Calculated values of outward shift of the neighbours, defect formation energy and maximum shift of a host atom for point defects in crystals that contain iridium

We calculated the outward shift of the neighbours, defect formation energy and maximum shift of a host atom of 14 point defects in crystals that contain iridium with PET-OMat-S as implemented in UPET 0.3.1, and the values are collected in the table.

| crystal | crystal structure | defect | mean outward shift of neighbours (Å) | defect formation energy (eV) | max. shift of a host atom (Å) |
|---|---|---|---|---|---|
| YIr2Si2 | P4/nmm | Ir-on-Y antisite, cell of 30 atoms | -0.039 | 4.4 | 0.13 |
| TaCo4Ir | F-43m | Ir vacancy, cell of 23 atoms | -0.002 | 2.9 | 0.04 |
| PtIrSi2 | P2_1/m | Si-on-Ir antisite, cell of 32 atoms | 0.000 | 2.8 | 0.21 |
| Lu2AgIrBi2 | R3m | Bi vacancy (4-fold site), cell of 23 atoms | -0.056 | 2.7 | 0.16 |
| Al5Rh4Ir | P4/m | Rh vacancy, cell of 29 atoms | -0.109 | 2.1 | 0.11 |
| Ni3IrSi4 | Pm | Si-on-Ni antisite (site 1 of 3), cell of 32 atoms | 0.048 | 2.0 | 0.30 |
| CuIr | WC type | Ir vacancy, cell of 35 atoms | -0.023 | 2.0 | 0.06 |
| Al2PtIr | P4/mmm | Al-on-Pt antisite, cell of 32 atoms | -0.006 | 1.7 | 0.13 |
| Zr2PtIr3Si4 | P-4m2 | Zr-on-Ir antisite (4-fold site), cell of 40 atoms | 0.217 | 1.5 | 0.22 |
| Ir | hcp | Ir vacancy, cell of 35 atoms | -0.048 | 1.3 | 0.06 |
| Sc4Ir7Si6 | Im-3m | Sc-on-Si antisite, cell of 34 atoms | 0.072 | 1.2 | 0.36 |
| Al3CuIrMo3 | P3m1 | Cu-on-Al antisite (next to 3 Al, 3 Cu, 1 Ir and 4 Mo), cell of 32 atoms | -0.029 | 0.9 | 0.12 |
| Mn2FeIr | Heusler | Ir-on-Mn antisite, cell of 32 atoms | 0.060 | 0.8 | 0.09 |
| TiIrSi2 | Pmc2_1 | Si vacancy (next to 4 Ir, 2 Si and 3 Ti), cell of 31 atoms | -0.066 | 0.3 | 0.43 |

No clear relation between the maximum shift of a host atom and the defect formation energy was found in this table. With 4.4 eV, the Ir-on-Y antisite in YIr2Si2 showed the highest defect formation energy of all entries. At the other end, the defect formation energy of the Si vacancy in TiIrSi2 was 0.3 eV.